### Table of computed surface energy and mean nearest-neighbour distance for films with (100) faces that contain oxygen

We report the surface energy and mean nearest-neighbour distance of 18 films with (100) faces that contain oxygen. Every value results from a calculation with PET-MAD-S 1.6 in UPET.

| crystal | crystal structure | film | surface energy (J/m²) | mean nearest-neighbour distance (Å) |
|---|---|---|---|---|
| WSO(100) | Cmmm | 6.9 Å | 0.547 | 2.0543 |
| LaYV2O8(100) | I-4m2 | 7.3 Å | 0.547 | 1.8050 |
| YVO4(100) | I4_1/amd | 10.7 Å | 0.635 | 1.7970 |
| NbAlO4(100) | C2/m | 5.8 Å | 0.744 | 1.8384 |
| WO3(100) | P4/ncc | 5.3 Å | 0.863 | 1.7526 |
| Ca4As2O(100) | I4/mmm | 9.0 Å | 0.961 | 2.5728 |
| NbCoO4(100) | C2/m | 5.8 Å | 1.006 | 1.8899 |
| SrCaTi2O6(100) | I-42m | 5.4 Å | 1.028 | 1.9501 |
| Ca4P2O(100) | I4/mmm | 11.3 Å | 1.055 | 2.5151 |
| ZrO2(100) | P4_2/nmc | 3.6 Å | 1.059 | 1.9960 |
| GeSnO4(100) | Cmmm | 6.5 Å | 1.104 | 1.8857 |
| TiWO4(100) | Pmma | 5.9 Å | 1.254 | 1.8645 |
| SiO2(100) | rutile | 16.9 Å | 1.266 | 1.7429 |
| TaPO5(100) | P4/nmm | 6.5 Å | 1.294 | 1.6246 |
| MgTa2O6(100) | P4_2/mnm | 7.1 Å | 1.321 | 1.9132 |
| MgZnO2(100) | Pmn2_1 | 6.5 Å | 1.341 | 1.9021 |
| Sc2O3(100) | C2/m | 17.2 Å | 1.350 | 2.0618 |
| HfO2(100) | P4_2/mnm | 9.7 Å | 1.550 | 1.9991 |

Ca4P2O(100) and ZrO2(100) have nearly the same surface energy (1.055 J/m² and 1.059 J/m²) but clearly different mean nearest-neighbour distance (2.5151 Å and 1.9960 Å). The surface energy and the mean nearest-neighbour distance show no clear relation in this table.